To get a feel for how such data can be read, we start from a table of 11 point defects in crystals that contain zirconium. Their substitution energy and density of states near the Fermi level were calculated with r2SCAN in the unnamed plane-wave code.

\begin{tabular}{lrrrr}
\hline
crystal & crystal structure & defect & substitution energy (eV) & DOS within 0.4 eV of the Fermi level (states/eV per atom) \\
\hline
Zr2Ta5C7 & R-3m & F-doped, cell of 42 atoms & -2.5 & 0.256 \\
ZrTi4N5 & R-3m & O-doped, cell of 40 atoms & -1.7 & 0.390 \\
Zr5Sn2C3 & R-3m & N-doped, cell of 30 atoms & -1.5 & 0.324 \\
Zr2HfTi2N5 & Cm & O-doped, cell of 30 atoms & -1.5 & 0.367 \\
Zr5Ge3 & P6\_3/mcm & Ti-doped, cell of 32 atoms & 0.7 & 0.515 \\
Ba2ZrNbO6 & P4/mmm & F-doped, cell of 40 atoms & 0.7 & 0.231 \\
ZrHfH4 & Imma & Nb-doped, cell of 24 atoms & 1.4 & 0.267 \\
Zr7HfN8 & C2/m & Nb-doped, cell of 32 atoms & 1.5 & 0.326 \\
Zr2SnC & P6\_3/mmc & Cl-doped, cell of 32 atoms & 1.6 & 0.354 \\
Zr2CN & R-3m & Cl-doped, cell of 28 atoms & 3.0 & 0.255 \\
ZrN & rock salt & Se-doped, cell of 54 atoms & 4.3 & 0.330 \\
\hline
\end{tabular}

Sorting the table by substitution energy leaves the values of density of states near the Fermi level in no recognisable order, so the two appear unrelated in this set.